Results for crystals of space group P4/mmm that contain cobalt: Fermi velocity, density of states near the Fermi level and degree of spin polarisation near the Fermi level

The table lists the Fermi velocity, density of states near the Fermi level and degree of spin polarisation near the Fermi level of 6 crystals of space group P4/mmm that contain cobalt, calculated with PBEsol in SIESTA. Before these calculations, the structures had been relaxed with PBE.

```
crystal  mean Fermi velocity (×10⁵ m/s)  DOS within 0.2 eV of the Fermi level (states/eV per atom)  degree of spin polarisation (%)
Al2CoCu                             4.8                                                       0.46                              1.4
Al2CoNi                             4.5                                                       0.50                             15.3
MnAl2Co                             2.8                                                       0.68                             66.0
Co2RhW                              2.8                                                       0.69                             11.4
CoPt                                3.7                                                       1.19                             66.4
Fe2CoNi                             2.5                                                       1.22                             73.3
```

- Crystals with a higher density of states near the Fermi level mostly had a higher degree of spin polarisation near the Fermi level as well.
- One exception was Co2RhW: its density of states near the Fermi level was higher than that of Al2CoNi (0.69 states/eV per atom against 0.50 states/eV per atom), yet its degree of spin polarisation near the Fermi level was lower (11.4 % against 15.3 %).
- Of all entries, the degree of spin polarisation near the Fermi level of Fe2CoNi was highest (73.3 %), and that of Al2CoCu was lowest (1.4 %).